# Table of density of states near the Fermi level and work function for films with (10-10) faces

For 18 films with (10-10) faces, the density of states near the Fermi level and work function were calculated with PBE using VASP, and the results are collected in the table below.

| crystal | crystal structure | film | DOS within 0.2 eV of the Fermi level (states/eV per atom) | work function (eV) |
|---|---|---|---|---|
| NiS(10-10) | NiAs type | 6.0 Å | 0.65 | 5.39 |
| NiAu(10-10) | R-3m | 5.7 Å | 1.27 | 5.06 |
| WC(10-10) | NiAs type | 10.1 Å | 0.35 | 4.63 |
| HfSi(10-10) | NiAs type | 12.9 Å | 0.27 | 4.48 |
| Fe3Si2Ge(10-10) | – | 7 Å, Ge at the surface | 0.86 | 4.47 |
| TaN(10-10) | NiAs type | 5.1 Å | 0.61 | 4.46 |
| MoC(10-10) | – | 10 Å, C at the surface | 0.41 | 4.45 |
| Al6Co2CuIr3(10-10) | P-3m1 | 3.6 Å | 0.57 | 4.38 |
| In3Ni2(10-10) | P-3m1 | 3.8 Å | 0.90 | 4.13 |
| Nb4W2C3(10-10) | – | 8 Å, W at the surface | 0.75 | 4.06 |
| GaSn(10-10) | NiAs type | 7.6 Å | 0.55 | 4.05 |
| Zr2WN3(10-10) | – | 8 Å, W at the surface | 0.64 | 4.05 |
| TaW2N3(10-10) | P-62c | 4.3 Å | 0.52 | 4.02 |
| Ta2N(10-10) | CdI2 type | 8.1 Å | 0.64 | 4.01 |
| Ti3CoO2(10-10) | – | 10 Å, Co at the surface | 0.37 | 3.76 |
| SrCu4As2(10-10) | R-3m | 6.1 Å | 0.36 | 3.75 |
| Nb2C(10-10) | CdI2 type | 5.4 Å | 1.04 | 3.38 |
| La2Sn(10-10) | P6_3/mmc | 4.9 Å | 1.69 | 3.11 |

In this table, the density of states near the Fermi level and the work function show no clear relationship. A near-identical density of states near the Fermi level, 0.65 states/eV per atom for NiS(10-10) and 0.64 states/eV per atom for Zr2WN3(10-10), does not bring a similar work function. The values are 5.39 eV and 4.05 eV. In terms of density of states near the Fermi level, the extremes are La2Sn(10-10) (1.69 states/eV per atom) and HfSi(10-10) (0.27 states/eV per atom).